## Computed Debye temperature and Young's modulus for a set of crystals that contain palladium

Listed below are the Debye temperature and Young's modulus of 8 crystals that contain palladium, as obtained from calculations at the PET-OMat-S level with UPET. Unlike the other columns, the mean atomic mass is not a result of the calculations but is obtained from the formula of each crystal.

| crystal | mean atomic mass (u) | elastic Debye temperature (K) | Young's modulus (GPa) |
|---|---|---|---|
| Co2Ni3Pd (P3m1) | 67 | 450 | 231.07 |
| MnFe6PdPt2 (P4mm) | 89 | 348 | 181.10 |
| ScPd3 (Cu3Au type) | 91 | 310 | 137.99 |
| Pd5Pb3 (Pbam) | 144 | 131 | 38.12 |
| Co2Ni2PdPt3 (Amm2) | 116 | 349 | 230.20 |
| Fe2NiPdB2 (Cm) | 50 | 464 | 197.86 |
| VPdPt (Fddd) | 117 | 352 | 234.23 |
| ZrHfPd2Sn2 (P-4m2) | 120 | 291 | 142.73 |

- The highest Young's modulus in the table belongs to VPdPt, with 234.23 GPa. At the other end of the range lies Pd5Pb3, with 38.12 GPa.
- A positive relation between Young's modulus and Debye temperature is apparent. Crystals whose Young's modulus is higher generally have a higher Debye temperature, though not in every case.
- An exception is VPdPt. Its Young's modulus (234.23 GPa) is higher than that of Fe2NiPdB2 (197.86 GPa), yet its Debye temperature, 352 K, is lower than the 464 K of Fe2NiPdB2.